**Computed formation energy, elastic constant C11, density and volume per atom of crystals of three elements**

This record gives calculated formation energy, elastic constant C11, density and volume per atom for 20 crystals of three elements. The calculations were run in VASP with BEEF-vdW.

```
crystal         structure  formation energy (eV/atom)  C11 (GPa)  density (g/cm³)  volume per atom (Å³)
YGaO3    cubic perovskite                     -2.4790        327              6.0                 11.35
ScAuO2               R-3m                     -2.2846        191              7.9                 14.40
Sr2PbO4            I4/mmm                     -2.0610        160              6.2                 17.07
Y3GaO               Pm-3m                     -1.4314        155              5.6                 20.97
Y3AlO               Pm-3m                     -1.3943        153              4.8                 21.25
Ba3InO              Pm-3m                     -1.2891         47              5.3                 34.15
Hf3CuN4             Pm-3m                     -1.2174        469             12.0                 11.36
Y2Sc2O             P4/mmm                     -1.1615         98              4.3                 21.89
Y3ScO               Pm-3m                     -1.1398         77              4.7                 23.24
Hf3CdN4             Pm-3m                     -1.1054        457             12.0                 12.15
Sb2SeO2            I4/mmm                     -0.8886        153              6.7                 17.70
ScAuTe2              R-3m                     -0.7231         41              6.1                 33.97
AlGaIr2            P4/mmm                     -0.6577        272             14.2                 14.08
GaFeCo2           Heusler                     -0.2303        245              8.6                 11.78
TaCuRu2           Heusler                     -0.1046        274             12.7                 14.63
ZnFeCo2           Heusler                     -0.0419        194              8.5                 11.74
Fe2CoSn             F-43m                      0.0196        185              8.9                 13.55
NaBeBi           P6_3/mmc                      0.0511        101              5.2                 25.53
FeCo2Pb           Heusler                      0.3392        163             10.9                 14.54
Fe2CoPb             F-43m                      0.3797        141             10.8                 14.52
```

The elastic constant C11 ranged from 41 GPa for ScAuTe2 to 469 GPa for Hf3CuN4. As a rule, where the elastic constant C11 was higher, the volume per atom was smaller. TaCuRu2 and Fe2CoSn went against this trend. TaCuRu2 had the higher elastic constant C11 of the two (274 GPa against 185 GPa), yet its volume per atom was larger: 14.63 Å³ against 13.55 Å³. Of the entries, 4 contain scandium. Their mean elastic constant C11 was 102 GPa, against 218 GPa for the others.